Crystals that contain mercury: elastic constant C44, density, elastic constant C12 and shear modulus

Below are the elastic constant C44, density, elastic constant C12 and shear modulus of 8 crystals that contain mercury. They were calculated with PBE. The program was VASP. PBE tends to overestimate volumes slightly. The densities it gives are thus slightly low.

\begin{tabular}{lrrrr}
\hline
crystal & C44 (GPa) & density (g/cm³) & C12 (GPa) & shear modulus (GPa) \\
\hline
ScAuHg2 (Heusler) & 45.91 & 13.1 & 86.57 & 15 \\
ZrCu2Hg (Heusler) & 73.82 & 10.6 & 105.80 & 48 \\
Fe3HgC (Pm-3m) & 46.75 & 10.4 & 120.47 & 52 \\
HgWTeO6 (P-42\_1m) & 12.17 & 7.4 & 58.07 & 19 \\
Cd3Hg2Te5 (R3m) & 10.95 & 6.3 & 26.54 & 13 \\
RbHgF3 (cubic perovskite) & 9.58 & 5.8 & 32.66 & 15 \\
MgHgTe2 (P6\_3mc) & 10.15 & 5.6 & 28.54 & 12 \\
MgZn2Hg3S6 (P3m1) & 17.43 & 5.5 & 44.08 & 19 \\
\hline
\end{tabular}

Where the elastic constant C12 is higher, the density is usually higher too. MgZn2Hg3S6 and Cd3Hg2Te5 go against this tendency. The elastic constant C12 of MgZn2Hg3S6 is higher, at 44.08 GPa against 26.54 GPa. Yet its density is lower, at 5.5 g/cm³ against 6.3 g/cm³.